### Calculated Debye temperature, mean nearest-neighbour distance, elastic constant C11 and shear modulus for crystals that contain chlorine

Calculated with PBEsol in SIESTA 5.4.2: Debye temperature, mean nearest-neighbour distance, elastic constant C11 and shear modulus of 17 crystals that contain chlorine.

```
crystal	structure	elastic Debye temperature (K)	mean nearest-neighbour distance (Å)	C11 (GPa)	shear modulus (GPa)
KICl2	R-3m	138	2.7736	23.52	5.3
RbICl2	R-3m	135	2.7993	23.44	6.1
BaNa4S2Cl2	P4/mmm	193	2.7735	38.96	7.2
Rb2PtCl6	Fm-3m	160	2.5920	23.22	8.4
Ag2BrCl	R-3m	140	2.7666	65.82	8.4
K2PtCl6	Fm-3m	189	2.5693	29.57	10.0
KCl	rock salt	237	3.1280	44.39	10.1
Rb2NaYCl6	Fm-3m	212	2.8272	49.18	10.8
Cs2YAgCl6	Fm-3m	185	2.8361	51.94	11.1
Cs3As2Cl9	P-3m1	195	2.6893	35.55	11.7
K2Na3Cl5	I4/mmm	268	2.8241	35.73	11.9
Cs2NaYCl6	Fm-3m	209	2.8423	48.23	12.5
NaCl	rock salt	311	2.8102	57.34	15.3
Li4AgCl5	I4/mmm	312	2.5358	62.81	17.5
CsCdCl3	cubic perovskite	230	2.8011	81.24	18.4
Ca2PCl	R-3m	355	2.8530	80.09	24.1
Li6BrClO2	P4/mmm	574	2.1084	100.21	41.9
```

100.21 GPa for Li6BrClO2 is the highest elastic constant C11 listed. The lowest is 23.22 GPa, for Rb2PtCl6. Elastic constant C11 and shear modulus tend to rise together. A higher elastic constant C11 usually comes with a higher shear modulus.

Against the trend, Ag2BrCl has a higher elastic constant C11 than K2Na3Cl5, 65.82 GPa against 35.73 GPa, and a shear modulus that is lower, 8.4 GPa against 11.9 GPa. Mean elastic constant C11: 31.95 GPa for the 3 crystals that contain rubidium, 53.96 GPa for the others.